Electron affinity, band gap and ionisation energy of films that contain nitrogen

Below are electron affinity, band gap and ionisation energy for 6 films that contain nitrogen. The values were computed with PBE+D4, using CP2K 2026.2. Before these calculations, all structures had been relaxed with PBE.

```
crystal             crystal structure                     film  electron affinity (eV)  band gap (eV)  ionisation energy (eV)
InN(110)                  zinc blende                    7.1 Å                     4.7            0.6                   5.272
AlIn2N3(100)                   Cmc2_1                   15.4 Å                     4.4            0.8                   5.197
AlGaPN(11-20)                     R3m                    8.7 Å                     4.4            0.3                   4.659
Al8SbAs4P2N(11-20)                  –    8 Å, N at the surface                     4.0            1.2                   5.259
Al3AsN2(100)                        –  10 Å, As at the surface                     3.9            1.3                   5.194
AlN(110)                    rock salt                   12.9 Å                     3.5            1.2                   4.675
```

- As a tendency, electron affinity is smaller in crystals whose band gap is larger.
- One exception: InN(110), with band gap 0.6 eV, has an electron affinity of 4.7 eV, while AlGaPN(11-20), with band gap 0.3 eV, has 4.4 eV. So InN(110) has the larger band gap but its electron affinity is larger.
- The band gap of Al3AsN2(100), 1.3 eV, is the largest in the table. That of AlGaPN(11-20), 0.3 eV, is the smallest.